This table holds calculated values of the densities of states near the Fermi level for 15 crystals of space group Imm2, obtained with optB88-vdW in SIESTA 5.4.2. The crystal structures come from an earlier relaxation with PBEsol. The column for mean atomic mass comes from the formula alone and not from the calculations.

```
crystal,DOS within 0.2 eV of the Fermi level (states/eV per atom),mean atomic mass (u)
CoNiCu,1.19,60
Si2Ge2SnC,0.22,55
Al2AsP,0.35,40
LiIr3,0.71,146
Ta2AsP,0.13,117
WMo3C4,0.20,65
TaNbAsP,0.16,95
La2AuIrSi2,0.65,121
Si2GeSnC2,0.26,45
CrCoCu,0.93,58
La2InSi2Pb,0.47,109
La2AgSi2Pb,0.54,108
La2HgSi2Pb,0.39,124
CoNiPt,0.95,104
TiMo3N2,0.38,61
```

Across the table, the density of states near the Fermi level gives no clear indication of the mean atomic mass. Splitting the table, we find a mean density of states near the Fermi level of 1.02 states/eV per atom for the 3 crystals that contain cobalt and of 0.37 states/eV per atom for the rest.